Films with (11-20) faces compared by minimum direct gap and electron affinity

Here are 10 films with (11-20) faces with their minimum direct gap and electron affinity. Every value comes from an HSE06 calculation in VASP. Structure relaxation was done first, with PBEsol, and the values here build on those structures.

```
crystal,crystal structure,film,minimum direct gap (eV),electron affinity (eV)
SiGe(11-20),P3m1,"7.9 Å, H-capped",1.9,3.14
SnPbSeS(11-20),R3m,6.3 Å,1.0,3.81
Li2BrCl(11-20),P3m1,8.0 Å,6.5,1.60
MgSnN2(11-20),P3m1,6.8 Å,1.4,4.49
HgS(11-20),wurtzite,4.2 Å,2.4,3.78
ScGaN2(11-20),P3m1,8.4 Å,2.9,2.09
PbS(11-20),NiAs type,10.2 Å,0.2,4.23
HgCdTe2(11-20),–,"9 Å, Te at the surface",1.6,3.88
KSn2AsBr2(11-20),P-6m2,6.3 Å,0.7,4.09
GaInSb2(11-20),P3m1,4.4 Å,1.9,3.55
```

As the electron affinity goes up, the minimum direct gap mostly goes down. The trend fails for MgSnN2(11-20) and KSn2AsBr2(11-20). MgSnN2(11-20) leads in electron affinity, 4.49 eV to 4.09 eV, and yet its minimum direct gap of 1.4 eV is larger than the 0.7 eV of KSn2AsBr2(11-20).